We calculated the formation energy and volume per atom of 9 crystals that contain calcium with PBEsol, using VASP 6.6.1, and collected the results in the table below.

| crystal | formation energy (eV/atom) | volume per atom (Å³) |
|---|---|---|
| Ca3PbSe4 (Pm-3m) | -1.66 | 26.25 |
| CaNbO3 (R-3c) | -2.92 | 12.21 |
| CaLiAs (P-6m2) | -0.92 | 20.97 |
| CaNb2PbO6 (P4/mmm) | -2.49 | 12.88 |
| Rb2CaH4 (I4/mmm) | -0.35 | 20.52 |
| Ca3In2Bi4 (Pnnm) | -0.54 | 31.61 |
| Ca4Zr3HfTe12 (P-1) | -1.09 | 29.76 |
| Ca3CdO4 (Pm-3m) | -2.59 | 13.44 |
| Sr2CaTi3O9 (P4/mmm) | -3.26 | 11.67 |

Across the table, the formation energy and the volume per atom mostly increased together. The comparison of Rb2CaH4 with Ca4Zr3HfTe12 ran counter to this: a formation energy of -0.35 eV/atom against -1.09 eV/atom came with a volume per atom of 20.52 Å³ against 29.76 Å³, so the volume per atom of Rb2CaH4 was smaller. The mean formation energy was -2.81 eV/atom among the 4 crystals that contain oxygen and -0.91 eV/atom among the others.